For 15 crystals of four elements we calculated effective hole mass, minimum direct gap and effective electron mass with vdW-DF-cx, using SIESTA, and collected the results in the table. All structures used here come from a prior relaxation with PBEsol. These results do not show that each crystal can be made. Some of them exist only on paper.

| crystal | structure | hole mass (mₑ) | minimum direct gap (eV) | electron mass (mₑ) |
|---|---|---|---|---|
| MgTaNbO6 | P-42_1m | 1.9 | 2.378 | 2.01 |
| LiNbZnO4 | P4_122 | 2.6 | 3.027 | 0.92 |
| Li2NbBiO6 | R-3 | 2.2 | 1.612 | 0.75 |
| Al2SiSnO6 | R3 | 1.8 | 2.360 | 0.70 |
| KLaZr2O6 | Amm2 | 1.4 | 3.450 | 0.70 |
| KLaHf2O6 | Amm2 | 1.3 | 3.724 | 0.61 |
| Si2GeSnO8 | Pm | 1.4 | 2.107 | 0.34 |
| YSc4InN6 | Cm | 0.5 | 1.125 | 0.30 |
| Si2SnPbO8 | Pm | 3.4 | 0.657 | 0.28 |
| TiGe2SnO6 | P4/mmm | 1.4 | 1.917 | 0.28 |
| Mg2SiSnN4 | I-4 | 1.1 | 2.591 | 0.26 |
| Sr2HfPbO6 | P4/mmm | 0.7 | 1.182 | 0.21 |
| Na2Zn2SeC | P4mm | 0.8 | 0.764 | 0.12 |
| Cs2GePbI6 | Fm-3m | 0.1 | 0.722 | 0.11 |
| Al4GaIn7N12 | P3m1 | 0.2 | 0.597 | 0.09 |

The largest minimum direct gap in the table belongs to KLaHf2O6, at 3.724 eV. At the other end is Al4GaIn7N12, with 0.597 eV. There is a tendency for the effective electron mass to be larger in crystals whose minimum direct gap is larger. Mg2SiSnN4 and Li2NbBiO6 go against this. The minimum direct gap is 2.591 eV for Mg2SiSnN4 and 1.612 eV for Li2NbBiO6, while the effective electron mass is 0.26 mₑ for Mg2SiSnN4 and 0.75 mₑ for Li2NbBiO6, so Mg2SiSnN4 has the smaller effective electron mass despite its larger minimum direct gap. Another case that does not fit is KLaHf2O6 compared with MgTaNbO6. With 3.724 eV, KLaHf2O6 has a larger minimum direct gap than MgTaNbO6 with 2.378 eV, and still the effective electron mass of KLaHf2O6 (0.61 mₑ) is smaller than that of MgTaNbO6 (2.01 mₑ).